**Crystals of space group Cm and their densities of states near the Fermi level**

We report the densities of states near the Fermi level of 6 crystals of space group Cm. The values were obtained from PW91 calculations in VASP 6.6.1. The geometries come from an earlier relaxation with PBEsol. The calculations do not provide the mean atomic mass. It is obtained from the formula of each crystal.

| crystal | mean atomic mass (u) | DOS within 0.2 eV of the Fermi level (states/eV per atom) |
|---|---|---|
| PtGe4Te3Se2 | 103 | 0.59 |
| Si3Ge2SnC2 | 47 | 0.10 |
| CuGe4Te3Se2 | 89 | 0.38 |
| Ti5WC3 | 51 | 0.62 |
| AlB2AsN2 | 25 | 0.15 |
| AlB2PN2 | 18 | 0.10 |

There is a tendency for the mean atomic mass to be higher where the density of states near the Fermi level is higher. The tendency does not hold for Ti5WC3 and PtGe4Te3Se2. Although Ti5WC3 has a higher density of states near the Fermi level, 0.62 states/eV per atom compared with 0.59 states/eV per atom, its mean atomic mass of 51 u is lower than the 103 u of PtGe4Te3Se2. The calculations say nothing about whether each of these crystals can be made. Several exist only on paper.